This table brings together the volume per atom and density of 16 crystals of space group P6/mmm that contain indium. The numbers come from calculations with PBE in VASP 6.6.1. Mean atomic masses are included for reference. They come from the formulas, not from the calculations.

```
crystal,volume per atom (Å³),mean atomic mass (u),density (g/cm³)
ScInS3,29.1,51,2.92
InO,25.4,65,4.28
GaInO,28.9,67,3.85
GaIn3P2,33.5,79,3.94
Sc2InSbAs2,41.3,79,3.19
InAs5,22.2,82,6.10
In2S,26.4,87,5.48
InAs2,22.5,88,6.50
K2In2Ag3,26.1,90,5.75
InSe2,25.7,91,5.87
In2SbSe3,28.5,98,5.71
TiIn4,26.2,101,6.42
In2WSe3,26.8,108,6.71
In6Te,34.1,117,5.67
In3SbTe2,33.5,120,5.95
TaIn2,21.0,137,10.84
```

The density spans from 2.92 g/cm³ for ScInS3 up to 10.84 g/cm³ for TaIn2. As a rule, though not without exceptions, a crystal with a higher density in this table also has a higher mean atomic mass. An exception to this trend shows up with InAs2 and In6Te. Although InAs2 has the higher density of the two (6.50 g/cm³ against 5.67 g/cm³), its mean atomic mass is lower, at 88 u against 117 u. Why is In6Te less dense than InAs2 when its atoms are heavier? Each atom takes up more room (34.1 Å³ against 22.5 Å³), and that outweighs the extra mass. InAs5 and In2SbSe3 break the pattern as well: InAs5 has the higher density (6.10 g/cm³ against 5.71 g/cm³), yet its mean atomic mass is lower than that of In2SbSe3 (82 u against 98 u). Although the atoms of In2SbSe3 are heavier than those of InAs5, In2SbSe3 is less dense. This comes down to space: the volume per atom is 28.5 Å³ for In2SbSe3 and 22.2 Å³ for InAs5.